The table lists the formation energy, density and lattice parameter a of 11 crystals with the cubic perovskite structure, all calculated with MACE-MPA-0 in MACE.

| crystal | formation energy (eV/atom) | density (g/cm³) | a (Å) |
|---|---|---|---|
| HfSnO3 | -2.592 | 8.07 | 4.142 |
| BaHfS3 | -1.817 | 5.49 | 4.994 |
| MgTlH3 | 0.023 | 5.92 | 4.021 |
| EuNbO3 | -2.878 | 7.15 | 4.082 |
| LuGaO3 | -2.482 | 8.86 | 3.799 |
| BaGeO3 | -2.199 | 6.80 | 3.978 |
| ZrGeO3 | -2.092 | 4.90 | 4.155 |
| CeGaO3 | -2.642 | 7.25 | 3.894 |
| CsTlCl3 | -1.423 | 4.18 | 5.605 |
| NaTaO3 | -2.799 | 6.62 | 3.983 |
| CsPbCl3 | -1.644 | 3.90 | 5.752 |

- At the top of the range in density stands LuGaO3 with 8.86 g/cm³. At the bottom stands CsPbCl3 with 3.90 g/cm³.
- The density and the lattice parameter a mostly move in opposite directions in this table.
- Compare HfSnO3 with BaGeO3: the density of HfSnO3, 8.07 g/cm³, exceeds that of BaGeO3, 6.80 g/cm³, yet the lattice parameter a of HfSnO3, 4.142 Å, is larger than the 3.978 Å of BaGeO3.
- Of the crystals in the table, 7 contain oxygen. Their mean density is 7.09 g/cm³, against 4.87 g/cm³ for the remainder.